### Volume per atom, formation energy and density of crystals that contain molybdenum: calculated values

The table lists the volume per atom, formation energy and density of 8 crystals that contain molybdenum, calculated with PBE in SIESTA 5.4.2.

| crystal | structure | volume per atom (Å³) | formation energy (eV/atom) | density (g/cm³) |
|---|---|---|---|---|
| CrMoO6 | P4/mmm | 13.041 | -1.5350 | 3.883 |
| VCo2MoP4 | P-6m2 | 13.071 | -0.6424 | 6.172 |
| W2MoSi6 | C222 | 13.659 | -0.3370 | 8.539 |
| Cr2MoO9 | Cmmm | 13.697 | -1.5087 | 3.475 |
| W3MoO12 | P4 | 13.815 | -2.1872 | 6.306 |
| Ru2W3Mo | Amm2 | 15.478 | 0.1712 | 15.191 |
| PdRuMo2 | P4/mmm | 15.580 | 0.2309 | 10.642 |
| YTaMo4 | F-43m | 18.469 | 0.0868 | 9.795 |

Crystals with a higher formation energy mostly have a higher density as well. Compare Cr2MoO9 and W3MoO12. The formation energy is -1.5087 eV/atom for Cr2MoO9 and -2.1872 eV/atom for W3MoO12, and the density is 3.475 g/cm³ for Cr2MoO9 and 6.306 g/cm³ for W3MoO12. The crystal with the higher formation energy thus has the lower density, against the tendency. Mean formation energy: -1.7436 eV/atom for the 3 crystals that contain oxygen, -0.0981 eV/atom for the rest.